This table holds 8 films with (11-20) faces that contain fluorine. For each one it gives the surface energy, mean nearest-neighbour distance and electron affinity, as calculated with PBEsol in GPAW.

```
crystal         crystal structure   film  surface energy (J/m²)  mean nearest-neighbour distance (Å)  electron affinity (eV)
KAsF6(11-20)                  R-3  7.4 Å                   0.06                               1.8895                    4.30
CsBiF6(11-20)                 R-3  4.0 Å                   0.08                               2.1317                    5.84
TiTl2F6(11-20)              P-3m1  8.8 Å                   0.16                               2.0598                    3.99
Cs2SnF6(11-20)              P-3m1  6.3 Å                   0.25                               2.1692                    2.20
KLuF4(11-20)                 R-3m  5.8 Å                   0.34                               2.1927                    2.03
LuF3(11-20)                 P-3m1  7.7 Å                   0.46                               2.1353                    1.97
SrCdF4(11-20)                R-3m  7.9 Å                   0.48                               2.3014                    2.68
CaCdF4(11-20)                R-3m  3.8 Å                   0.51                               2.2172                    3.08
```

Of all crystals here, CaCdF4(11-20) has the highest surface energy. Its value is 0.51 J/m². The lowest surface energy belongs to KAsF6(11-20), with 0.06 J/m². The mean nearest-neighbour distance and the surface energy tend to rise together. A larger mean nearest-neighbour distance usually comes with a higher surface energy. Compare CsBiF6(11-20) and TiTl2F6(11-20): mean nearest-neighbour distance 2.1317 Å and 2.0598 Å, surface energy 0.08 J/m² and 0.16 J/m². Here the crystal with the larger mean nearest-neighbour distance has the lower surface energy, against the trend.